## Point defects in crystals that contain sulfur compared by change in volume per atom, maximum gap near the Fermi level and distance to the site's neighbours

Each row of the table is one of 9 point defects in crystals that contain sulfur, and the columns give the change in volume per atom, maximum gap near the Fermi level and distance to the site's neighbours. These values were obtained by calculation with PBE in GPAW.

| crystal | crystal structure | defect | change in volume (%) | max. gap near the Fermi level (eV) | mean distance to neighbours (Å) |
|---|---|---|---|---|---|
| GeSeS | Cc | 25% Ga | -3.70 | 1.433 | 2.400 |
| Al2CS | R3m | P-doped, cell of 28 atoms | 0.24 | 1.118 | 2.338 |
| CdPb2SeS2 | P3m1 | In-doped, cell of 24 atoms | 0.64 | 0.268 | 2.873 |
| CdS | wurtzite | Se-doped, cell of 36 atoms | 0.74 | 1.065 | 2.653 |
| Ga2CdS4 | I-4 | Si-doped, cell of 35 atoms | 1.02 | 2.005 | 2.179 |
| WSBr | F-43m | Nb-doped, cell of 24 atoms | 1.19 | 0.411 | 2.403 |
| CdHgTeS | Pmm2 | Bi-doped, cell of 32 atoms | 1.89 | 0.285 | 2.898 |
| InCuGeS4 | I-4 | Pb-doped, cell of 35 atoms | 2.20 | 0.782 | 2.741 |
| NaLi2PS4 | I-4 | Te-doped, cell of 32 atoms | 2.45 | 1.840 | 2.456 |

As a rough rule, crystals with a larger distance to the site's neighbours tend to have a smaller maximum gap near the Fermi level. Not every pair follows this rule. Se-doped CdS has a larger distance to the site's neighbours than Nb-doped WSBr (2.653 Å against 2.403 Å), yet its maximum gap near the Fermi level is larger: 1.065 eV against 0.411 eV.